**The elastic constant C12, Debye temperature and minimum direct gap of crystals that contain sulfur**

Here we collect the elastic constant C12, Debye temperature and minimum direct gap of 6 crystals that contain sulfur. Every value was calculated with PW91, using SIESTA 5.4.2.

```
crystal,structure,C12 (GPa),elastic Debye temperature (K),minimum direct gap (eV)
NaLiS,half-Heusler,17.07,355,3.1
Mg2SeS,R3m,38.66,294,2.6
ZnCd2S3,I-4m2,33.83,252,1.3
CdS,zinc blende,49.15,218,1.2
Cd2SeS,R3m,40.04,196,0.7
CdHgS2,P3m1,57.84,189,0.5
```

Of all the crystals in the table, CdHgS2 has the highest elastic constant C12 at 57.84 GPa, while NaLiS has the lowest elastic constant C12 at 17.07 GPa. The elastic constant C12 and the minimum direct gap mostly pull in opposite directions here: a higher elastic constant C12 usually comes with a smaller minimum direct gap. Not all crystals follow this pattern. The elastic constant C12 is higher for Mg2SeS (38.66 GPa) than for ZnCd2S3 (33.83 GPa), whereas the minimum direct gap of Mg2SeS (2.6 eV) is larger than that of ZnCd2S3 (1.3 eV).